### Calculated maximum gap near the Fermi level and maximum atomic spin moment for point defects in crystals that contain tin

I ran r2SCAN calculations in the unnamed code for 10 point defects in crystals that contain tin and collected their maximum gap near the Fermi level and maximum atomic spin moment in the table below. I did not relax the structures with the method used for these numbers. They were relaxed with PBEsol first.

| crystal | crystal structure | defect | max. gap near the Fermi level (eV) | max. spin moment of an atom (μB) |
|---|---|---|---|---|
| Ba2ZrSnO6 | P4/mmm | N-doped, cell of 40 atoms | 2.28 | 0.644 |
| MgSnO2 | P2_1/m | Ga-doped, cell of 32 atoms | 1.08 | 0.088 |
| Na6WSnO8 | P2 | Na vacancy (site 2 of 6), cell of 31 atoms | 3.07 | 0.270 |
| BaSnO3 | cubic perovskite | Sn vacancy, cell of 34 atoms | 2.61 | 0.420 |
| Ba2TiSnO6 | Amm2 | As-doped, cell of 30 atoms | 0.74 | 0.341 |
| CuSnF6 | P-1 | In-doped, cell of 32 atoms | 1.85 | 0.958 |
| ZrHf2Sn3N8 | P1 | N vacancy (site 5 of 8), cell of 27 atoms | 0.63 | 0.097 |
| Sn3N4 | P31c | Sn vacancy (site 1 of 2), cell of 27 atoms | 0.44 | 0.742 |
| Al4SnO8 | C2/m | Al vacancy (4-fold site), cell of 25 atoms | 3.40 | 0.568 |
| Ge3Sn3N8 | C2 | N vacancy (site 3 of 4), cell of 27 atoms | 0.48 | 0.089 |

The maximum gap near the Fermi level ranges from 0.44 eV for the Sn vacancy in Sn3N4 to 3.40 eV for the Al vacancy in Al4SnO8. The maximum gap near the Fermi level and the maximum atomic spin moment do not appear to be related in any clear way here. Averaged over the 3 crystals that contain nitrogen, the maximum gap near the Fermi level is 0.52 eV. For the rest it is 2.15 eV.